The table below gives the minimum direct gap and reflectance at 589 nm of 6 crystals of space group I-42m, calculated with r2SCAN in VASP 6.6.1.

| crystal | minimum direct gap (eV) | reflectance at 589 nm (%) |
|---|---|---|
| ZnBeSn2As4 | 0.59 | 41.1 |
| CdCu2SiTe4 | 0.74 | 31.3 |
| CdCu2SiSe4 | 0.75 | 29.2 |
| Cu2HgGeS4 | 0.32 | 28.8 |
| Li2GaInS4 | 2.56 | 16.5 |
| Zr3HfO8 | 4.76 | 15.2 |

On the whole, a higher reflectance at 589 nm goes with a smaller minimum direct gap. Compare CdCu2SiTe4 with Cu2HgGeS4: the reflectance at 589 nm is 31.3 % for CdCu2SiTe4 and 28.8 % for Cu2HgGeS4, so higher for CdCu2SiTe4, whereas the minimum direct gap of CdCu2SiTe4, 0.74 eV, is larger than that of Cu2HgGeS4, 0.32 eV. The values of minimum direct gap span the interval between Cu2HgGeS4, with 0.32 eV, and Zr3HfO8, with 4.76 eV. The 3 crystals that contain copper have a mean minimum direct gap of 0.60 eV, against 2.64 eV for the rest. Whether every crystal listed here can actually be made is not established by these calculations. Some are known only on paper.